Calculated formation energy, density and band gap of crystals of space group P2_1/m that contain germanium

The table below collects the calculated formation energy, density and band gap of 8 crystals of space group P2_1/m that contain germanium, obtained with PBEsol in SIESTA 5.4.2. Unlike the other columns, the mean atomic mass comes from the formula, not from the calculations.

```
crystal,formation energy (eV/atom),density (g/cm³),mean atomic mass (u),band gap (eV)
Ni2SiGe,-0.45,7.2,54.53,0.000
MoGeS3,-0.69,4.8,52.95,0.000
ZrTiSiGe,-0.84,6.0,59.95,0.000
NiPtGe2,-0.39,11.1,99.76,0.000
GeSn2N4,0.04,5.6,52.30,0.299
Ba2GeTe2Se2,-1.30,5.5,108.63,0.474
Ba2GeSe2S2,-1.52,4.7,81.34,1.442
Si2GeN4,-0.97,3.9,26.40,3.587
```

Crystals with a larger band gap mostly have a lower density. Against this tendency, GeSn2N4 has a larger band gap than MoGeS3 (0.299 eV against 0.000 eV) but a higher density (5.6 g/cm³ against 4.8 g/cm³). Band gaps calculated with PBEsol are usually smaller than measured ones.